The rows hold 8 crystals of space group R3m. Their densities of states near the Fermi level are calculated values, obtained with SCAN in GPAW 26.7.0. The geometries come from an earlier relaxation with PBEsol. Unlike the other values, mean atomic mass is taken directly from the formula.

| crystal | DOS within 0.2 eV of the Fermi level (states/eV per atom) | mean atomic mass (u) |
|---|---|---|
| BeGeAs2 | 0.03 | 58 |
| SiGePbC | 0.06 | 80 |
| Ga2PN | 0.06 | 46 |
| Si2GeC | 0.22 | 35 |
| Pt4Si3Ge | 0.23 | 117 |
| HgPbTeSe | 0.25 | 154 |
| NbGe2B | 0.30 | 62 |
| NbSi2B | 0.38 | 40 |

The density of states near the Fermi level does not follow the mean atomic mass in any clear way. At the top for density of states near the Fermi level stands NbSi2B, with 0.38 states/eV per atom. At the bottom stands BeGeAs2, with 0.03 states/eV per atom.